Calculated with SevenNet-0 in SevenNet 0.13.0: volume per atom, formation energy and density of 13 crystals of two elements. The formula alone gives the mean atomic mass. It is not an output of the calculations.

| crystal | structure | mean atomic mass (u) | volume per atom (Å³) | formation energy (eV/atom) | density (g/cm³) |
|---|---|---|---|---|---|
| Pt2Sn3 | P6_3/mmc | 149.26 | 22.4 | −0.53 | 11.069 |
| IrRu5 | P-6m2 | 116.26 | 14.1 | 0.03 | 13.659 |
| In2Sn | antifluorite | 116.12 | 31.9 | −0.01 | 6.044 |
| In2Ag | R3m | 112.50 | 23.6 | −0.02 | 7.918 |
| PdRu | R-3m | 103.75 | 14.7 | 0.22 | 11.730 |
| NbMo | CsCl type | 94.43 | 17.0 | −0.22 | 9.212 |
| NbGe2 | I4/mmm | 79.39 | 16.9 | −0.26 | 7.817 |
| YNi2 | cubic Laves | 68.76 | 15.4 | −0.44 | 7.401 |
| Nb3Co8 | C2/m | 68.20 | 12.3 | −0.14 | 9.200 |
| NiCu | P4/nmm | 61.12 | 11.4 | 0.01 | 8.921 |
| MoB | I4_1/amd | 53.38 | 10.5 | −0.60 | 8.451 |
| Al2O3 | C2/m | 20.39 | 9.6 | −3.04 | 3.511 |
| LiF | rock salt | 12.97 | 8.5 | −2.91 | 2.522 |

The volume per atom ranges from 8.5 Å³ for LiF to 31.9 Å³ for In2Sn. Sorting by volume per atom brings out a trend. A larger volume per atom generally means a higher mean atomic mass. NbMo and IrRu5 go against this. NbMo has the larger volume per atom (17.0 Å³ against 14.1 Å³), yet its mean atomic mass is lower: 94.43 u against 116.26 u.